The values in the table below are the density of states near the Fermi level, maximum atomic spin moment and work function of 6 films that contain manganese, calculated with PBEsol using SIESTA. Before these calculations, the structures were relaxed with LDA.

| crystal | crystal structure | film | DOS within 0.2 eV of the Fermi level (states/eV per atom) | max. spin moment of an atom (μB) | work function (eV) |
|---|---|---|---|---|---|
| Mn2SO3(100) | – | 9 Å, S at the surface | 0.283 | 2.797 | 5.82 |
| TaMnGe4(100) | C2/m | 12.2 Å | 0.541 | 1.686 | 4.53 |
| MnS(110) | rock salt | 5.1 Å | 0.801 | 3.569 | 3.99 |
| Mn2SeO3(100) | – | 9 Å, Se at the surface | 0.399 | 2.834 | 5.31 |
| MnRhP4(110) | P2/m | 9.7 Å | 0.478 | 0.595 | 5.00 |
| MnBi(11-20) | NiAs type | 4.1 Å | 0.619 | 3.262 | 4.13 |

The work function and the density of states near the Fermi level put the crystals in precisely opposite orders, with no crystal out of place. MnS(110) comes out with the highest density of states near the Fermi level in the table (0.801 states/eV per atom), and Mn2SO3(100) with the lowest density of states near the Fermi level (0.283 states/eV per atom).